# Crystals of two elements: volume per atom and effective electron mass

The table holds calculated volume per atom and effective electron mass of 8 crystals of two elements. Method: AM05. Program: ABINIT 10.8.3.

| crystal | structure | volume per atom (Å³) | electron mass (mₑ) |
|---|---|---|---|
| SnO2 | rutile | 12.2 | 0.19 |
| ZnS | zinc blende | 19.3 | 0.17 |
| SrSe | rock salt | 30.1 | 0.38 |
| Li2S | antifluorite | 15.4 | 0.40 |
| BeS | wurtzite | 14.2 | 0.42 |
| BaO2 | I4/mmm | 16.6 | 0.55 |
| BaO | rock salt | 21.1 | 0.48 |
| SrS | rock salt | 26.9 | 0.41 |

The effective electron mass is largest for BaO2 (0.55 mₑ) and smallest for ZnS (0.17 mₑ). Sorting by volume per atom gives no clear order in the effective electron mass.